**Crystals with the rock-salt structure: density and lattice parameter a**

For 14 crystals with the rock-salt structure I computed the density and lattice parameter a using RPBE+D3(BJ) as implemented in the unnamed code. The values are collected below. The column with mean atomic mass is taken from the formula, not from any calculation.

| crystal | density (g/cm³) | a (Å) | mean atomic mass (u) |
|---|---|---|---|
| TaN | 16.8 | 4.256 | 97.48 |
| TaC | 16.0 | 4.312 | 96.48 |
| HfN | 15.1 | 4.391 | 96.25 |
| HfC | 14.1 | 4.482 | 95.25 |
| CdO | 8.8 | 4.585 | 64.20 |
| NbC | 8.7 | 4.304 | 52.46 |
| ZrN | 8.2 | 4.407 | 52.62 |
| ZrC | 7.5 | 4.508 | 51.62 |
| CoO | 6.5 | 4.256 | 37.47 |
| FeO | 6.3 | 4.229 | 35.92 |
| TiC | 5.6 | 4.141 | 29.94 |
| MnO | 5.3 | 4.454 | 35.47 |
| MgO | 4.0 | 4.076 | 20.15 |
| CaO | 3.9 | 4.579 | 28.04 |

In this set the density is lowest for CaO (3.9 g/cm³) and highest for TaN (16.8 g/cm³). As a rule, a higher density goes with a higher mean atomic mass in this table. NbC does not fit this: its density is higher than that of ZrN (8.7 g/cm³ against 8.2 g/cm³), yet its mean atomic mass is lower (52.46 u against 52.62 u). The lower density of ZrN compared with NbC is explained by the room its atoms take up, 10.70 Å³ per atom against 9.97 Å³. That more than makes up for their greater mass. Along TiC 5.6 g/cm³, ZrC 7.5 g/cm³, HfC 14.1 g/cm³, each step down the group raises the density. Averaged over the 6 crystals that contain oxygen, the density is 5.8 g/cm³. For the rest it is 11.5 g/cm³.